### Calculated effective electron mass and band gap of crystals that contain indium

Using SIESTA at the vdW-DF-cx level, the effective electron mass and band gap were worked out for 9 crystals that contain indium, as the table shows. The atomic positions and cells came from an earlier relaxation with r2SCAN. Unlike the other columns, the mean atomic mass required no calculation beyond the formula.

```
crystal      structure  mean atomic mass (u)  electron mass (mₑ)  band gap (eV)
Al5InN6             Cm                  27.8                0.32           2.81
InGe3H3O6          R3m                  33.2                1.50           2.25
ScInO3            P3m1                  41.6                0.34           2.14
ScInN2              Cm                  46.9                0.47           1.42
Sc3AlIn2N6          Cm                  39.6                0.49           1.39
ScInC3N6            Cm                  25.4                1.24           1.38
YSc3In2N6         Amm2                  44.8                0.38           0.80
Al2GaInSbP3         P1                  56.6                0.14           0.72
GaInP2            P3m1                  61.6                0.09           0.65
```

The band gap ranged from 0.65 eV for GaInP2 to 2.81 eV for Al5InN6. Where the mean atomic mass was higher, the band gap was usually smaller. One exception was ScInO3 compared with ScInC3N6. Its mean atomic mass was higher, at 41.6 u versus 25.4 u, but its band gap, at 2.14 eV, was larger than the 1.38 eV of ScInC3N6.